Calculations with HSEsol, carried out in VASP, provided the maximum atomic spin moment and gap between filled and empty levels of the 7 point defects in crystals that contain chlorine given in the table. Structural relaxation was carried out with PBEsol before the calculations reported here.

| crystal | crystal structure | defect | max. spin moment of an atom (μB) | gap between filled and empty levels (eV) |
|---|---|---|---|---|
| Cs2MnCl4 | I4/mmm | O interstitial, cell of 29 atoms | 4.504 | 4.037 |
| K2PdCl4 | P4/mmm | Cl vacancy, +0.75% biaxial strain in the (001) plane, cell of 27 atoms | 0.683 | 1.845 |
| Cs4IClF2 | P4/m | Se-doped, cell of 32 atoms | 0.512 | 1.239 |
| TiAsCl | – | Cl vacancy, sheet, cell of 35 atoms | 0.077 | 0.510 |
| CdCl2 | – | Cl vacancy, sheet, cell of 35 atoms | 0.071 | 1.085 |
| Ca2AsCl | P3m1 | Cl vacancy, +1.5% biaxial strain in the (0001) plane, cell of 35 atoms | 0.021 | 0.715 |
| Li6MgCl8 | Fm-3m | Cl vacancy (6-fold site), cell of 29 atoms | 0.019 | 0.960 |

In general, a larger gap between filled and empty levels is accompanied by a larger maximum atomic spin moment. Counter to this tendency, the maximum atomic spin moment of the Cl vacancy in Li6MgCl8 (0.019 μB) is smaller than that of the Cl vacancy in TiAsCl (0.077 μB), even though the gap between filled and empty levels of the Cl vacancy in Li6MgCl8 is larger (0.960 eV vs 0.510 eV). With 4.037 eV, the O interstitial in Cs2MnCl4 has the largest gap between filled and empty levels of all crystals in the table, whereas the gap between filled and empty levels of the Cl vacancy in TiAsCl is smallest, at 0.510 eV.